**Work function, density of states near the Fermi level and surface energy of films with (001) faces that contain silver**

This table covers 6 films with (001) faces that contain silver. For each, it gives the work function, density of states near the Fermi level and surface energy, calculated with r2SCAN in the unnamed code.

```
crystal       crystal structure    film  work function (eV)  DOS within 0.2 eV of the Fermi level (states/eV per atom)  surface energy (J/m²)
Zr2Ag(001)               I4/mmm  11.9 Å                3.74                                                      1.299                   2.49
Al5Ag(001)                 P2/m  13.9 Å                4.10                                                      0.405                   0.91
ZrAg(001)                P4/nmm  13.1 Å                3.99                                                      1.004                   2.48
Cu2AgSn(001)               Cmcm   8.8 Å                4.53                                                      0.280                   0.86
CuAgSn(001)              I4/mmm  19.2 Å                4.43                                                      0.298                   0.52
Ag(001)                     fcc   8.2 Å                4.11                                                      0.265                   0.99
```

In most cases, a higher density of states near the Fermi level goes with a smaller work function. Compare Cu2AgSn(001) with Ag(001). The density of states near the Fermi level of Cu2AgSn(001) is higher, at 0.280 states/eV per atom against 0.265 states/eV per atom. But its work function is larger, at 4.53 eV against 4.11 eV. The density of states near the Fermi level ranges from 0.265 states/eV per atom for Ag(001) to 1.299 states/eV per atom for Zr2Ag(001).